This memo collects calculated maximum atomic spin moment and formation energy for 6 crystals that contain germanium. The calculations were run with PBEsol in SIESTA 5.4.2.

| crystal | structure | max. spin moment of an atom (μB) | formation energy (eV/atom) |
|---|---|---|---|
| MnGe2 | I4/mcm | 1.62 | -0.0788 |
| FeCo2Ge | Heusler | 2.85 | -0.1676 |
| Mn2NiPd3Ge3 | Amm2 | 3.54 | -0.2798 |
| FeGe2 | I4/mcm | 1.37 | -0.1097 |
| FeGe | P6/mmm | 1.39 | -0.1293 |
| YHf3Mn3Ge6 | P6mm | 2.14 | -0.3017 |

The maximum atomic spin moment ranges from 1.37 μB for FeGe2 to 3.54 μB for Mn2NiPd3Ge3. The maximum atomic spin moment and the formation energy mostly move in opposite directions. A crystal with a larger maximum atomic spin moment usually has a lower formation energy. Comparing MnGe2 with FeGe2 shows an exception. The maximum atomic spin moment of MnGe2 is larger (1.62 μB against 1.37 μB), while its formation energy is higher (-0.0788 eV/atom against -0.1097 eV/atom).